Young's modulus, elastic constant C12 and elastic constant C11 across crystals of space group R3m

Each row is one of 13 crystals of space group R3m, with its Young's modulus, elastic constant C12 and elastic constant C11 as calculated with PET-MAD-S 1.6 in UPET 0.3.1.

```
crystal      Young's modulus (GPa)  C12 (GPa)  C11 (GPa)
GaAuAsP                       70.4      46.77     106.28
Zn4CdTe2S3                    66.9      42.20      93.13
Hg5SeS4                       34.6      46.81      70.07
Ge9C                         113.1      47.10     134.38
HfTa2MoC4                    373.4     149.09     448.62
SrTa3C6                      106.0     149.85     292.61
Al8SbAs3P4                   101.7      41.88     130.53
Al2In3As2P3                   83.7      44.76     113.60
Ga2SbAs                       85.6      32.25     105.77
ZnSnN2                       167.4     100.91     263.93
AlGa4As5                     100.2      37.48     125.82
YSc2InN4                     291.6      93.70     353.05
GaIn4As5                      68.9      39.01      96.13
```

As a rough rule in this table, a higher elastic constant C11 goes along with a higher Young's modulus, with some exceptions. One exception is GaAuAsP against Ga2SbAs: GaAuAsP has the higher elastic constant C11 (106.28 GPa against 105.77 GPa), yet its Young's modulus is lower, 70.4 GPa against 85.6 GPa. If we look down the Young's modulus column, HfTa2MoC4 has the highest Young's modulus, 373.4 GPa, while Hg5SeS4 has the lowest Young's modulus, 34.6 GPa. Here's one grouping: 3 crystals that contain carbon, with a mean Young's modulus of 197.5 GPa, and the others, with a mean of 107.1 GPa. So keep in mind that some of these crystals exist only on paper. Calculations of this kind cannot say whether all of them can be made.